Below are formation energy, mean nearest-neighbour distance and density for 8 crystals that contain chromium. All numbers come from our own PBEsol calculations in VASP.

```json
[
  {"crystal": "CrReS4 (P2/m)", "formation energy (eV/atom)": -0.55, "mean nearest-neighbour distance (Å)": 2.26, "density (g/cm³)": 6.95},
  {"crystal": "V4CrN5 (I4/m)", "formation energy (eV/atom)": -1.07, "mean nearest-neighbour distance (Å)": 2.01, "density (g/cm³)": 6.40},
  {"crystal": "Mn8Cr (I4/mmm)", "formation energy (eV/atom)": 0.07, "mean nearest-neighbour distance (Å)": 2.38, "density (g/cm³)": 8.59},
  {"crystal": "CrMo2 (P-3m1)", "formation energy (eV/atom)": 0.43, "mean nearest-neighbour distance (Å)": 2.53, "density (g/cm³)": 9.38},
  {"crystal": "CrNiO4 (Pnma)", "formation energy (eV/atom)": -1.41, "mean nearest-neighbour distance (Å)": 1.70, "density (g/cm³)": 4.31},
  {"crystal": "Ti3CrC2 (P6_3/mmc)", "formation energy (eV/atom)": -0.49, "mean nearest-neighbour distance (Å)": 2.20, "density (g/cm³)": 5.17},
  {"crystal": "HfCrCN (R3m)", "formation energy (eV/atom)": -0.84, "mean nearest-neighbour distance (Å)": 2.13, "density (g/cm³)": 10.42},
  {"crystal": "CrSi2 (I4/mmm)", "formation energy (eV/atom)": -0.48, "mean nearest-neighbour distance (Å)": 2.45, "density (g/cm³)": 5.15}
]
```

For the formation energy, CrMo2 leads the table with 0.43 eV/atom, and CrNiO4 comes last with -1.41 eV/atom. The table shows the formation energy mostly following the mean nearest-neighbour distance: larger mean nearest-neighbour distance, higher formation energy. Compare CrReS4 with Ti3CrC2: the mean nearest-neighbour distance of CrReS4 is larger (2.26 Å against 2.20 Å), and still its formation energy is lower, at -0.55 eV/atom against -0.49 eV/atom.